**Data brief on point defects in crystals that contain hafnium: distance to the site's neighbours, substitution energy and density of states near the Fermi level**

For 11 point defects in crystals that contain hafnium, I give the distance to the site's neighbours, substitution energy and density of states near the Fermi level below. These are calculated values, obtained with r2SCAN+D3(BJ) as implemented in VASP 6.6.1.

| crystal | crystal structure | defect | mean distance to neighbours (Å) | substitution energy (eV) | DOS within 0.4 eV of the Fermi level (states/eV per atom) |
|---|---|---|---|---|---|
| HfSiTe | P4/nmm | I-doped, cell of 24 atoms | 2.99 | −0.036 | 0.2 |
| HfTe2 | CdI2 type | Sn-doped, cell of 27 atoms | 2.97 | 2.714 | 0.3 |
| Hf2TeSe2S | P3m1 | Sb-doped, cell of 24 atoms | 2.93 | 1.488 | 0.2 |
| HfTaSnSe6 | P3m1 | Bi-doped, cell of 36 atoms | 2.79 | 1.188 | 0.3 |
| HfTaTe4 | P-3m1 | Ti-doped, cell of 24 atoms | 2.79 | 0.383 | 0.4 |
| HfTiTe2Se2 | Pm | Cl-doped, cell of 24 atoms | 2.64 | −1.389 | 0.4 |
| HfTiSe2S2 | P2/m | Sb-doped, cell of 24 atoms | 2.64 | 3.890 | 0.2 |
| HfTaSe4 | P-3m1 | As-doped, cell of 24 atoms | 2.63 | 1.968 | 0.3 |
| HfTeS | P3m1 | As-doped, cell of 27 atoms | 2.60 | 1.998 | 0.1 |
| ZrHfTeSe3 | P3m1 | S-doped, cell of 24 atoms | 2.54 | −1.349 | 0.1 |
| HfNbS4 | P-3m1 | Sc-doped, cell of 24 atoms | 2.53 | 0.438 | 0.4 |

For distance to the site's neighbours, the range runs from 2.53 Å for Sc-doped HfNbS4 up to 2.99 Å for I-doped HfSiTe. I find no clear link between the substitution energy and the distance to the site's neighbours for these crystals.

Neutral defects only. The energies assume atoms are exchanged with the pure elements.